A table of surface energy and mean nearest-neighbour distance for films that contain tungsten

We worked through 14 films that contain tungsten in LAMMPS 22 Jul 2025, computing the surface energy and mean nearest-neighbour distance of each with EAM, and the results went into the table below.

| crystal | crystal structure | film | surface energy (J/m²) | mean nearest-neighbour distance (Å) |
|---|---|---|---|---|
| Co3W(111) | Cu3Au type | 4.1 Å | 1.794 | 2.46 |
| AgW4(110) | I4/mmm | 9.1 Å | 2.104 | 2.71 |
| TaW(010) | Cmmm | 13.8 Å | 2.262 | 2.77 |
| TaW2Mo3(010) | Cmm2 | 6.7 Å | 2.267 | 2.73 |
| WMo2(11-20) | P-3m1 | 11.2 Å | 2.311 | 2.71 |
| TaW3Mo(010) | Fmm2 | 4.5 Å | 2.363 | 2.71 |
| FeW3(110) | Fm-3m | 4.4 Å | 2.453 | 2.58 |
| W3Mo(010) | Cmmm | 8.9 Å | 2.466 | 2.72 |
| W2Mo3(100) | C2/m | 6.5 Å | 2.538 | 2.68 |
| W2Mo(010) | Cmmm | 9.5 Å | 2.684 | 2.73 |
| WMo(100) | Cmmm | 10.9 Å | 2.767 | 2.73 |
| TiW2(001) | Fmmm | 20.0 Å | 2.818 | 2.74 |
| W6Mo(11-20) | R-3 | 11.9 Å | 2.999 | 2.70 |
| TaW6(001) | C2/m | 7.0 Å | 3.017 | 2.72 |

Knowing the mean nearest-neighbour distance of a crystal in this set told us little about its surface energy.